## Elastic constant C33 and bulk modulus of crystals of three elements

UPET calculations with PET-OMat-S gave the elastic constant C33 and bulk modulus of the 12 crystals of three elements tabulated below.

```
crystal   structure  C33 (GPa)  bulk modulus (GPa)
Ta2W3N5       P-6m2     593.37              341.26
CoNiPt2        P3m1     317.08              214.02
MnCoPt2        P3m1     260.65              169.18
V3NiSi4          R3     257.39              167.89
IrRuSi4        R-3m     255.29              173.57
ScTaPd6      P4/mmm     239.72              164.13
FeNiGe2      P6/mmm     239.24              129.82
CoNi2Pd2       I4mm     228.84              176.25
MgSnO3          R-3     210.20              139.04
CuPtSn2       P-3m1     170.50               98.16
Zn5NiCu4     P4/mmm     128.97              117.35
Ba2PI          R-3m      34.04               23.64
```

Of these crystals, Ta2W3N5 has the highest bulk modulus, at 341.26 GPa, and Ba2PI the lowest bulk modulus, at 23.64 GPa. The bulk modulus mostly follows the elastic constant C33, being higher in crystals whose elastic constant C33 is higher. Against this, V3NiSi4 has a higher elastic constant C33 than CoNi2Pd2 (257.39 GPa against 228.84 GPa) but a lower bulk modulus (167.89 GPa against 176.25 GPa).